For 6 crystals of space group Pmc2_1 that contain boron, the following table gives the lattice parameter c and volume per atom. All values were calculated with r2SCAN, using VASP 6.6.1.

| crystal | c (Å) | volume per atom (Å³) |
|---|---|---|
| AlBN2 | 4.554 | 8.05 |
| B2PN | 4.784 | 8.68 |
| GaBPN | 5.151 | 11.82 |
| InBPN | 5.217 | 13.81 |
| Nb3BC | 6.108 | 12.23 |
| ScNbB2 | 6.383 | 12.28 |

There is a tendency for lattice parameter c and volume per atom to go together: a larger lattice parameter c generally comes with a larger volume per atom. Not every pair fits, however. For Nb3BC and InBPN the lattice parameter c is 6.108 Å and 5.217 Å, and the volume per atom is 12.23 Å³ and 13.81 Å³, so the larger lattice parameter c here goes with the smaller volume per atom.

Of all the crystals listed, ScNbB2 has the largest lattice parameter c (6.383 Å) and AlBN2 the smallest (4.554 Å). The 3 crystals that contain phosphorus have a mean lattice parameter c of 5.051 Å, the others one of 5.682 Å.